## Calculated maximum atomic spin moments of crystals of four elements

The table lists the maximum atomic spin moments of 14 crystals of four elements, calculated with PBE in CP2K 2026.2. The column of mean atomic mass is derived from the formula alone.

```
crystal              mean atomic mass (u)  max. spin moment of an atom (μB)
Mn2ZnCdSe4 (Pm)                      75.4                               4.6
LuScMn2O6 (P-3m1)                    42.6                               3.9
MnFeCoPd (Amm2)                      69.0                               3.9
La2MnAlO6 (R-3)                      45.6                               3.8
MnAlCoCu (P4mm)                      51.1                               3.7
Na2CrInO4 (C2/m)                     34.6                               3.1
Fe2Cu2SbAs (P4mm)                    72.6                               2.6
Zr2InFeCo (Cmmm)                     82.4                               2.0
Ba2NiMoO6 (Fm-3m)                    52.5                               1.6
CsLiCuF4 (P4/mmm)                    39.9                               0.8
SrCo2AsP (Pmmn)                      62.3                               0.6
TiCo3Ni3W (Pmm2)                     73.1                               0.4
HfTi2TaO8 (Pmmm)                     48.6                               0.4
Ti3Co3SiGe2 (P-62m)                  54.9                               0.3
```

Sorting by maximum atomic spin moment gives no clear order in the mean atomic mass.

Some of these crystals exist only on paper, and calculations of this kind do not show which of them can be made.